A table of crystals of space group Cm that contain carbon with their formation energy, density and volume per atom

Let us work through a set of 13 crystals of space group Cm that contain carbon. Their formation energy, density and volume per atom were calculated with CP2K at the PBE level and are listed below.

```
crystal    formation energy (eV/atom)  density (g/cm³)  volume per atom (Å³)
NbW3CN3                         −0.17           11.669                12.424
TaSi2Ge2C                        0.33            6.224                17.537
Si3C2                            0.51            3.017                11.918
HfSi2Ge2C                        0.16            5.958                18.204
TaW3CN3                         −0.17           13.213                12.356
Si6GeC5                         −0.01            3.519                11.845
TiTa5C2N4                       −1.01           12.365                11.557
Si4Ge2SnC                        0.30            4.011                20.097
NaLuC4                           0.19            4.373                15.567
Si2SnPbC2                        0.47            5.881                19.110
VW3CN3                          −0.33           12.255                11.119
Si6Ge3C                          0.18            3.449                19.184
Ta3NbCN3                        −0.66           10.765                13.300
```

The density ranges from 3.017 g/cm³ for Si3C2 up to 13.213 g/cm³ for TaW3CN3. Comparing the columns, crystals with a higher formation energy mostly have a lower density. An exception appears with TaSi2Ge2C and Si6GeC5. Although TaSi2Ge2C has the higher formation energy (0.33 eV/atom against −0.01 eV/atom), its density of 6.224 g/cm³ is higher than the 3.519 g/cm³ of Si6GeC5. Among the crystals, 5 contain nitrogen. Their density averages 12.053 g/cm³, and that of the other crystals averages 4.554 g/cm³. Now follow one element down its group in the periodic table: VW3CN3 12.255 g/cm³, NbW3CN3 11.669 g/cm³, TaW3CN3 13.213 g/cm³. The density does not change in one direction all the way.